**Calculated defect formation energy and density of states near the Fermi level of point defects in crystals that contain tungsten**

The table lists defect formation energy and density of states near the Fermi level for 15 point defects in crystals that contain tungsten, calculated with PBE in GPAW.

\begin{tabular}{lrrrr}
\hline
crystal & crystal structure & defect & defect formation energy (eV) & DOS within 0.4 eV of the Fermi level (states/eV per atom) \\
\hline
Ta7W & Im-3m & Ta-on-W antisite, cell of 32 atoms & 0.009 & 1.214 \\
TaW & CsCl type & Ta-on-W antisite, cell of 32 atoms & 0.365 & 0.764 \\
PtIrW2 & Pmm2 & Pt vacancy, cell of 31 atoms & 3.517 & 0.638 \\
NbW2 & I4/mmm & W vacancy, cell of 26 atoms & 3.861 & 0.588 \\
Ir2RuWO8 & Pmmm & O vacancy (next to 2 Ir and 1 Ru), cell of 23 atoms & 3.376 & 0.514 \\
WMoN2 & P3m1 & N vacancy (site 2 of 4), cell of 31 atoms & 1.152 & 0.406 \\
WMoSi2 & P-6m2 & Mo-on-W antisite, cell of 36 atoms & -0.427 & 0.394 \\
TaNbWP3 & P3m1 & W vacancy, cell of 23 atoms & 2.600 & 0.382 \\
AlWBi & I4mm & W vacancy, cell of 26 atoms & -0.401 & 0.368 \\
WSiGe & I4mm & Si vacancy, cell of 26 atoms & 1.671 & 0.361 \\
W2MoSi4Ge2 & Imm2 & Ge vacancy, cell of 26 atoms & 2.000 & 0.359 \\
WMoSi2Ge2 & Cm & Si vacancy (next to 5 Ge, 3 Mo and 2 W), cell of 35 atoms & 1.837 & 0.333 \\
TaW2N3 & P-6m2 & W vacancy, cell of 23 atoms & -2.014 & 0.246 \\
W2SiGeO8 & Pmmm & Ge-on-W antisite (site 1 of 2), cell of 36 atoms & -0.160 & 0.233 \\
NbWMoSi6 & Imm2 & N interstitial, cell of 28 atoms & 2.250 & 0.223 \\
\hline
\end{tabular}

The table shows no clear relation between density of states near the Fermi level and defect formation energy. No crystal in the table exceeds the W vacancy in NbW2 in defect formation energy (3.861 eV), and none falls below the W vacancy in TaW2N3 (-2.014 eV). Mean defect formation energy: 2.904 eV for the 3 crystals that contain niobium, 0.910 eV for the remaining ones.

All defects are neutral. Defect energies refer to exchange of atoms with the pure elements.